### Crystals that contain zinc: band gaps

Using PBEsol as implemented in VASP, the band gaps were computed for 9 crystals that contain zinc. The table summarizes these values. The column for mean atomic mass comes from the chemical formula alone and not from the calculations.

| crystal | band gap (eV) | mean atomic mass (u) |
|---|---|---|
| Zn7CdSe8 (F-43m) | 1.1 | 75.11 |
| ZnSe2 (Pbca) | 0.6 | 74.44 |
| ZnSe (I-4m2) | 1.2 | 72.18 |
| Mg2ZnO3 (P-3m1) | 3.0 | 27.00 |
| ZnBi3 (Cu3Au type) | 0.0 | 173.08 |
| ZnCl2 (R-3m) | 4.2 | 45.43 |
| ZnBrF (R3m) | 1.6 | 54.76 |
| ZnS (P3m1) | 2.1 | 48.72 |
| ZnCd3Te4 (Cm) | 0.7 | 114.13 |

In this set, ZnCl2 stands at the top in band gap, with 4.2 eV, and ZnBi3 at the bottom, with 0.0 eV. A higher mean atomic mass usually goes together with a smaller band gap in this table. The comparison of Zn7CdSe8 with ZnSe2 runs against this pattern. Although Zn7CdSe8 has a higher mean atomic mass (75.11 u versus 74.44 u), its band gap of 1.1 eV is larger than that of ZnSe2 (0.6 eV).